Calculated band gap, effective electron mass and mean nearest-neighbour distance for crystals that contain magnesium

We use VASP 6.6.1 with PBE to calculate the band gap, effective electron mass and mean nearest-neighbour distance of 14 crystals that contain magnesium. The table shows the results.

```json
[
  {"crystal": "CaMg2As2", "structure": "P-3m1", "band gap (eV)": 1.261, "electron mass (mₑ)": 0.368, "mean nearest-neighbour distance (Å)": 2.75},
  {"crystal": "MgZnSi2O6", "structure": "Cm", "band gap (eV)": 3.130, "electron mass (mₑ)": 0.351, "mean nearest-neighbour distance (Å)": 1.77},
  {"crystal": "Mg2ZnCdTe4", "structure": "Cm", "band gap (eV)": 1.330, "electron mass (mₑ)": 0.130, "mean nearest-neighbour distance (Å)": 2.76},
  {"crystal": "Mg2C2S3O3", "structure": "C2", "band gap (eV)": 2.479, "electron mass (mₑ)": 2.009, "mean nearest-neighbour distance (Å)": 1.56},
  {"crystal": "Mg3N2O8", "structure": "P2_1/c", "band gap (eV)": 5.104, "electron mass (mₑ)": 0.507, "mean nearest-neighbour distance (Å)": 1.53},
  {"crystal": "Mg4SiGeO8", "structure": "P3m1", "band gap (eV)": 3.807, "electron mass (mₑ)": 0.411, "mean nearest-neighbour distance (Å)": 1.82},
  {"crystal": "KLaMgMoO6", "structure": "F-43m", "band gap (eV)": 1.952, "electron mass (mₑ)": 1.050, "mean nearest-neighbour distance (Å)": 2.11},
  {"crystal": "LiMgAlF6", "structure": "P-31c", "band gap (eV)": 7.567, "electron mass (mₑ)": 0.567, "mean nearest-neighbour distance (Å)": 1.88},
  {"crystal": "MgZnF4", "structure": "Cmmm", "band gap (eV)": 4.799, "electron mass (mₑ)": 0.509, "mean nearest-neighbour distance (Å)": 2.03},
  {"crystal": "Mg2SnSe3", "structure": "P-3m1", "band gap (eV)": 0.656, "electron mass (mₑ)": 0.259, "mean nearest-neighbour distance (Å)": 2.82},
  {"crystal": "Mg2ZnCdSn4O12", "structure": "Pm", "band gap (eV)": 1.370, "electron mass (mₑ)": 0.206, "mean nearest-neighbour distance (Å)": 2.07},
  {"crystal": "NaLaMgMoO6", "structure": "F-43m", "band gap (eV)": 1.925, "electron mass (mₑ)": 0.999, "mean nearest-neighbour distance (Å)": 2.10},
  {"crystal": "MgSc4HfIn2O12", "structure": "C2", "band gap (eV)": 2.697, "electron mass (mₑ)": 0.512, "mean nearest-neighbour distance (Å)": 2.01},
  {"crystal": "CaMgTeSe", "structure": "R3m", "band gap (eV)": 1.845, "electron mass (mₑ)": 0.180, "mean nearest-neighbour distance (Å)": 2.91}
]
```

As a rule, the table shows a smaller mean nearest-neighbour distance for crystals whose band gap is larger. MgZnF4 does not follow this trend. Its band gap is larger than that of Mg2C2S3O3 (4.799 eV against 2.479 eV), but its mean nearest-neighbour distance is larger (2.03 Å against 1.56 Å). Likewise, CaMgTeSe does not follow the tendency when we compare it with CaMg2As2. Its band gap is larger, 1.845 eV against 1.261 eV, but its mean nearest-neighbour distance is larger, 2.91 Å against 2.75 Å. CaMgTeSe has the largest mean nearest-neighbour distance in the table (2.91 Å), and Mg3N2O8 has the smallest mean nearest-neighbour distance (1.53 Å).